### Computed maximum atomic spin moments of crystals that contain rhodium

We run r2SCAN calculations in the unnamed code on 11 crystals that contain rhodium and collect their maximum atomic spin moments in the table below. The geometry comes from another method: we relax each crystal structure with PBE before computing anything else. We work out the mean atomic mass from the formula, so it isn't a result of the calculations.

| crystal | structure | mean atomic mass (u) | max. spin moment of an atom (μB) |
|---|---|---|---|
| TaCo3Rh3W | P-4m2 | 106 | 1.259 |
| CoNiCuRh | Pmm2 | 71 | 2.147 |
| CoNiCuRh | C2 | 71 | 2.151 |
| Co2NiRh | Pmm2 | 70 | 2.073 |
| Co6Ni5Rh | P3m1 | 62 | 1.976 |
| Cs4PtRhF12 | P-3m1 | 59 | 0.601 |
| Co2NiRhP2 | P-62m | 57 | 0.922 |
| Al2CoRh | P4/mmm | 54 | 0.648 |
| MgMnRh4O8 | F-43m | 44 | 3.943 |
| NiCuRh2F12 | P-1 | 35 | 1.799 |
| FeCuRh2F12 | P-1 | 35 | 3.996 |

The maximum atomic spin moment runs from 0.601 μB for Cs4PtRhF12 up to 3.996 μB for FeCuRh2F12. Maximum atomic spin moment goes up and down with no clear relation to mean atomic mass in these crystals.